# Results for films that contain silicon: surface energy relative to the bulk and H2, electron affinity, band gap and ionisation energy

The table below gives the surface energy relative to the bulk and H2, electron affinity, band gap and ionisation energy of 6 films that contain silicon, all calculated with PBE in CP2K.

```
crystal        crystal structure              film  surface energy against bulk and H2 (J/m²)  electron affinity (eV)  band gap (eV)  ionisation energy (eV)
Si3Ge(010)                P2_1/m   3.9 Å, H-capped                                      0.169                     2.6          2.989                     5.6
SiC(110)             zinc blende   7.7 Å, H-capped                                     -0.110                     2.8          2.285                     5.1
Si4Ge(100)                  C2/m   5.6 Å, H-capped                                      0.191                     3.2          1.872                     5.1
SiGe2(100)                  C2/m   6.0 Å, H-capped                                      0.239                     3.1          1.461                     4.6
Si3GeSn2(100)               Imm2   6.2 Å, H-capped                                      0.209                     3.4          1.085                     4.5
SiGe(110)            zinc blende  17.8 Å, H-capped                                      0.245                     3.5          0.971                     4.5
```

The electron affinity ranges from 2.6 eV for Si3Ge(010) up to 3.5 eV for SiGe(110). On the whole, crystals with a larger electron affinity have a smaller band gap, though not without exceptions. There are exceptions, such as Si4Ge(100) compared with SiGe2(100). The electron affinity is larger for Si4Ge(100), at 3.2 eV rather than 3.1 eV, and yet the band gap is larger, at 1.872 eV rather than 1.461 eV.